Calculated band gaps for crystals that contain antimony

HSEsol calculations in VASP gave the band gaps listed here for 11 crystals that contain antimony. The structures were relaxed beforehand with r2SCAN, a different method. Mean atomic masses come from the formulas, not from the calculations.

```
crystal         structure  mean atomic mass (u)  band gap (eV)
CsSb          zinc blende                 127.3           0.00
Ga2In4Sb3As3         P3m1                  99.1           0.00
Ga4Sb3P              Pmm2                  84.4           0.65
NaSb            rock salt                  72.4           0.00
SiSb2O7            P6_3/m                  38.4           3.67
Li2BiSbO4            Pmma                  51.1           1.05
CaSn2Sb2            P-3m1                 104.2           0.00
GaSb             wurtzite                  95.7           0.64
B3SbAs2              P3m1                  50.7           1.28
K2LiSbCl6           Fm-3m                  42.0           3.67
ZnSnSb2             I-42d                 106.9           0.42
```

Crystals with a higher mean atomic mass mostly have a smaller band gap. ZnSnSb2 and NaSb are an exception. With 106.9 u against 72.4 u, ZnSnSb2 has the higher mean atomic mass, yet its band gap of 0.42 eV is larger than the 0.00 eV of NaSb.